### Results for crystals that contain iodine: minimum direct gaps

For 12 crystals that contain iodine, the minimum direct gaps were calculated with r2SCAN using Quantum ESPRESSO and are given below. All structures had been relaxed with PBE prior to these calculations. The mean atomic mass requires no calculation, as the formula determines it.

<table>
<tr><th>crystal</th><th>structure</th><th>minimum direct gap (eV)</th><th>mean atomic mass (u)</th></tr>
<tr><td>Cs2Rb2PI</td><td>R-3m</td><td>0.39</td><td>99</td></tr>
<tr><td>KIO3</td><td>R3m</td><td>2.91</td><td>43</td></tr>
<tr><td>Mn2PI</td><td>R-3m</td><td>1.87</td><td>67</td></tr>
<tr><td>Cs2IBr</td><td>P4/mmm</td><td>4.36</td><td>118</td></tr>
<tr><td>RbKIBr</td><td>P4/mmm</td><td>4.52</td><td>83</td></tr>
<tr><td>Cs2LiLaI6</td><td>Fm-3m</td><td>3.69</td><td>117</td></tr>
<tr><td>CuI</td><td>wurtzite</td><td>1.65</td><td>95</td></tr>
<tr><td>NaCuI2</td><td>P4/mmm</td><td>1.63</td><td>85</td></tr>
<tr><td>KI</td><td>NiAs type</td><td>4.37</td><td>83</td></tr>
<tr><td>Cs5RbI6</td><td>P2/m</td><td>4.32</td><td>126</td></tr>
<tr><td>RbNaHI</td><td>P4mm</td><td>4.10</td><td>59</td></tr>
<tr><td>Na3I2Cl</td><td>P-3m1</td><td>4.02</td><td>60</td></tr>
</table>

The minimum direct gap varies without a discernible dependence on the mean atomic mass. With 4.52 eV, RbKIBr shows the largest minimum direct gap. Cs2Rb2PI shows the smallest, with 0.39 eV.